In this exercise we examine 17 films with (11-20) faces. The table reports their density of states near the Fermi level and work function, each calculated with LDA as implemented in CP2K 2026.2. Before these calculations, the structures were relaxed with a different method, PBEsol.

\begin{tabular}{lrrrr}
\hline
crystal & crystal structure & film & DOS within 0.2 eV of the Fermi level (states/eV per atom) & work function (eV) \\
\hline
Cr2SbTe(11-20) & P-6m2 & 6.0 Å & 0.57 & 4.5 \\
TiV2C2(11-20) & – & 7 Å, Ti at the surface & 0.69 & 3.9 \\
Si5Ge4C(11-20) & R3m & 5.6 Å & 0.32 & 4.7 \\
Si2C(11-20) & P3m1 & 9.6 Å & 0.22 & 4.5 \\
Si4GeC(11-20) & P3m1 & 5.4 Å & 0.19 & 4.7 \\
ZnNiSn2(11-20) & P-3m1 & 6.2 Å & 0.59 & 4.7 \\
TiAlBi2O6(11-20) & R-3 & 8.3 Å & 0.16 & 4.5 \\
NiCu(11-20) & R-3m & 7.4 Å & 1.21 & 4.9 \\
Y2MgC2(11-20) & P-6m2 & 3.7 Å & 0.53 & 3.2 \\
AlBSbN(11-20) & R3m & 8.5 Å & 0.12 & 4.4 \\
TiP(11-20) & P6\_3/mmc & 6.9 Å & 0.68 & 4.6 \\
CuAg(11-20) & P3m1 & 5.5 Å & 0.36 & 4.7 \\
TiAlN2(11-20) & P3m1 & 4.7 Å & 0.45 & 3.4 \\
ZrMoN2(11-20) & P-6m2 & 6.0 Å & 0.92 & 4.0 \\
Si3C(11-20) & R3m & 8.2 Å & 0.29 & 4.8 \\
YAl2Ge2(11-20) & P-3m1 & 8.5 Å & 0.59 & 4.1 \\
AlCu(11-20) & WC type & 13.8 Å & 0.25 & 4.3 \\
\hline
\end{tabular}

No clear tendency links the density of states near the Fermi level with the work function in this set of crystals.